The table below covers 17 crystals that contain indium. Its columns give the volume per atom and band gap. None of these values was measured. They come from SCAN calculations in VASP. Unlike the other columns, the mean atomic mass depends only on the formula.

| crystal | structure | mean atomic mass (u) | volume per atom (Å³) | band gap (eV) |
|---|---|---|---|---|
| NaInF4 | R-3m | 35.63 | 12.50 | 4.95 |
| AlInAsP | R3m | 61.92 | 24.10 | 1.66 |
| YAl3In4N8 | Cm | 46.32 | 13.68 | 1.30 |
| In2S3 | Imm2 | 65.16 | 26.24 | 1.22 |
| ScIn5N6 | P31m | 58.59 | 15.40 | 0.93 |
| AlInAs2 | P3m1 | 72.91 | 25.37 | 0.92 |
| ScAl2InN4 | P4/mmm | 33.72 | 10.36 | 0.82 |
| In2AsP | P-4m2 | 83.88 | 26.86 | 0.42 |
| Ga3InAs4 | P-4m2 | 77.96 | 24.03 | 0.35 |
| AlGa3In2As6 | P31m | 76.28 | 24.49 | 0.31 |
| Al3Ga2InP2N4 | Cm | 37.77 | 14.36 | 0.21 |
| GaInN2 | P-6m2 | 53.14 | 13.14 | 0.15 |
| InAgSb2 | P-6m2 | 116.55 | 25.97 | 0.00 |
| InPb | CsCl type | 161.01 | 28.55 | 0.00 |
| Li2InPb | P4/mmm | 83.97 | 20.43 | 0.00 |
| Nb3In | Pm-3n | 98.38 | 18.50 | 0.00 |
| In2SbP | P-4m2 | 95.59 | 29.85 | 0.00 |

Compare the mean atomic mass with the band gap. On the whole, a higher mean atomic mass comes with a smaller band gap. Take AlInAsP and ScAl2InN4. The mean atomic mass of AlInAsP is higher, 61.92 u against 33.72 u. But its band gap is larger, 1.66 eV against 0.82 eV. The same happens with In2S3 and Al3Ga2InP2N4. In2S3 has a higher mean atomic mass than Al3Ga2InP2N4 (65.16 u vs. 37.77 u). But the band gap of In2S3 is larger: 1.22 eV vs. 0.21 eV. Some of these crystals exist only on paper. Calculations of this kind cannot show which of them can be made.